For 9 crystals that contain manganese, the net spin moments per atom were computed with PBEsol using Quantum ESPRESSO, and the results are collected in the following table. The mean atomic mass in the table is not a calculated result but follows from the chemical formula.

```
crystal             mean atomic mass (u)  net moment per atom (μB)
Mn2CoNi (P4/mmm)                      57                      2.18
MnGaNi2 (Heusler)                     61                      1.00
SrMn2As2 (P-3m1)                      69                      0.98
MnS2 (Fd-3m)                          40                      0.94
Na3MnPCO7 (P2_1/m)                    21                      0.38
Na6MnCl8 (Fm-3m)                      32                      0.33
MnCuO2 (P-1)                          38                      0.00
MnTe (Cmc2_1)                         91                      0.00
MnTe (I-4m2)                          91                      0.00
```

The net spin moments per atom and mean atomic masses in the table show no consistent connection.